This table contains 20 films with (11-20) faces. Their ionisation energy, electron affinity and minimum direct gap were not taken from experiment but calculated with HSE06 in VASP. Relaxed structures from PBE served as input for the calculations reported here.

| crystal | crystal structure | film | ionisation energy (eV) | electron affinity (eV) | minimum direct gap (eV) |
|---|---|---|---|---|---|
| SrCeO3(11-20) | P3m1 | 9.6 Å | 5.1 | 1.485 | 3.58 |
| CsRbICl(11-20) | R3m | 7.7 Å | 5.8 | 1.493 | 4.28 |
| BeTe(11-20) | wurtzite | 8.0 Å | 6.1 | 2.863 | 3.22 |
| TiHgN2(11-20) | P3m1 | 5.1 Å | 5.2 | 2.865 | 2.56 |
| Mg2SeS(11-20) | P3m1 | 6.2 Å | 6.7 | 2.893 | 3.82 |
| Al4C3(11-20) | R-3m | 6.7 Å | 5.2 | 3.000 | 2.49 |
| SiGe5(11-20) | P3m1 | 6.0 Å, H-capped | 5.1 | 3.131 | 2.17 |
| Si3Sn(11-20) | R3m | 8.1 Å, H-capped | 5.1 | 3.271 | 1.80 |
| GaInAsP(11-20) | R3m | 4.1 Å | 5.8 | 3.301 | 2.58 |
| InSb(11-20) | wurtzite | 4.7 Å | 5.4 | 3.408 | 1.99 |
| B2PN(11-20) | P3m1 | 7.2 Å | 5.3 | 3.447 | 2.09 |
| InCuTe2(11-20) | P3m1 | 4.4 Å | 5.5 | 3.586 | 1.91 |
| Al2PN(11-20) | P3m1 | 5.2 Å | 5.9 | 3.600 | 2.49 |
| GaInSb2(11-20) | P3m1 | 9.1 Å | 5.1 | 3.653 | 1.54 |
| HgCdSe2(11-20) | P3m1 | 4.4 Å | 6.3 | 3.730 | 2.53 |
| GaInSbAs(11-20) | R3m | 8.8 Å | 5.1 | 3.731 | 1.38 |
| Si(11-20) | R-3 | 16.5 Å, H-capped | 4.7 | 3.864 | 0.90 |
| GeTe(11-20) | R3m | 10.5 Å | 5.1 | 4.114 | 1.04 |
| AlGaPN(11-20) | P3m1 | 8.9 Å | 5.6 | 4.205 | 1.42 |
| In2SbAs(11-20) | R3m | 6.8 Å | 5.1 | 4.217 | 1.10 |

Among the listed crystals, the minimum direct gap of CsRbICl(11-20) is largest and that of Si(11-20) is smallest, with 4.28 eV and 0.90 eV respectively. Crystals with a larger electron affinity tend to have a smaller minimum direct gap. Against this tendency, the minimum direct gap of HgCdSe2(11-20) (2.53 eV) is larger than that of Si3Sn(11-20) (1.80 eV), even though the electron affinity of HgCdSe2(11-20) (3.730 eV) is larger than that of Si3Sn(11-20) (3.271 eV). The average minimum direct gap differs between the 4 crystals that contain antimony (1.50 eV) and the rest of the table (2.43 eV).